Mean nearest-neighbour distance and surface energy calculated for films with (001) faces

The table below lists the mean nearest-neighbour distance and surface energy of 8 films with (001) faces. All values were calculated with PBE in CP2K 2026.2.

```
crystal      crystal structure    film  mean nearest-neighbour distance (Å)  surface energy (J/m²)
RbF(001)             rock salt  11.5 Å                                2.819                   0.15
NbPt2(001)                Immm   8.5 Å                                2.801                   2.24
PtSnS(001)               P2_13  12.2 Å                                2.477                   0.92
ScN(001)             rock salt  11.2 Å                                2.206                   1.18
SrSnO3(001)               Pnma   8.7 Å                                2.156                   1.08
CuF2(001)               P2_1/c   4.7 Å                                1.886                   0.56
Co2C(001)                 Pnnm   4.2 Å                                1.839                   2.83
LaC2(001)               I4/mmm   6.6 Å                                1.694                   0.82
```

Of all crystals in the table, Co2C(001) has the highest surface energy, 2.83 J/m², while RbF(001) has the lowest surface energy, 0.15 J/m². No clear relation between mean nearest-neighbour distance and surface energy can be seen in this table. RbF(001) and NbPt2(001) have nearly the same mean nearest-neighbour distance, 2.819 Å and 2.801 Å, but clearly different values of surface energy: 0.15 J/m² for RbF(001) and 2.24 J/m² for NbPt2(001).